Crystals that contain tantalum compared by density and volume per atom

We report density and volume per atom of 8 crystals that contain tantalum, all computed with SevenNet-l3i5 using SevenNet 0.13.0. Such calculations do not show whether all of these crystals can be made, and some exist only on paper.

<table>
<tr><th>crystal</th><th>structure</th><th>density (g/cm³)</th><th>volume per atom (Å³)</th></tr>
<tr><td>Ba2TaRuO6</td><td>P4/mmm</td><td>7.85</td><td>13.798</td></tr>
<tr><td>HfTa3O8</td><td>Pmmm</td><td>9.64</td><td>12.193</td></tr>
<tr><td>ScTaO4</td><td>Pnc2</td><td>6.70</td><td>11.968</td></tr>
<tr><td>TaSiC2</td><td>R3m</td><td>7.79</td><td>12.419</td></tr>
<tr><td>Ta3NbC4</td><td>I4/mmm</td><td>12.57</td><td>11.296</td></tr>
<tr><td>TaV2MoO8</td><td>Cmmm</td><td>6.13</td><td>11.432</td></tr>
<tr><td>KLaTa2O6</td><td>P4/mmm</td><td>7.87</td><td>13.413</td></tr>
<tr><td>Na3Ta2SbO9</td><td>P-3m1</td><td>6.16</td><td>12.523</td></tr>
</table>

No clear trend links the density to the volume per atom for these crystals. The density in g/cm³ is 1.6605 times the mean atomic mass in u divided by the volume per atom in Å³. The volume per atom is largest for Ba2TaRuO6, at 13.798 Å³, and smallest for Ta3NbC4, at 11.296 Å³.